Below, 8 crystals that contain iron are listed together with their Young's modulus, bulk modulus, minimum optical phonon frequency and density, which were obtained from MACE-MPA-0 calculations in MACE.

| crystal | structure | Young's modulus (GPa) | bulk modulus (GPa) | min. optical phonon at Γ (cm⁻¹) | density (g/cm³) |
|---|---|---|---|---|---|
| MnFeB2 | I-4m2 | 481.46 | 251 | 187.6 | 7.1 |
| MnFeB2 | Pmc2_1 | 378.91 | 197 | 155.9 | 7.0 |
| Ta2MnFe | P4/mmm | 263.28 | 242 | 97.4 | 13.8 |
| MnFeNi6 | Cmmm | 256.06 | 200 | 142.1 | 8.5 |
| ZnFe3N | Pm-3m | 205.67 | 165 | 109.7 | 7.6 |
| FeNi3S8 | R-3 | 166.59 | 114 | 129.0 | 4.8 |
| CrFeP2 | P-3m1 | 160.17 | 147 | 185.4 | 5.9 |
| ZrFeH2 | Cmmm | 140.86 | 167 | -224.8 | 6.9 |

The density ranges from 4.8 g/cm³ for FeNi3S8 to 13.8 g/cm³ for Ta2MnFe. Crystals with a higher density tend to have a higher bulk modulus as well. Against the trend, a higher density is found for MnFeNi6 than for MnFeB2 (I-4m2) (8.5 g/cm³ and 7.1 g/cm³), whereas the bulk modulus of MnFeNi6 is lower: 200 GPa, compared with 251 GPa. For the 4 entries that contain manganese, the mean density comes to 9.1 g/cm³. The other entries give a mean of 6.3 g/cm³. Imaginary phonon frequencies are reported as negative values in the table below. Any structure for which such a value is found is not stable in the given form.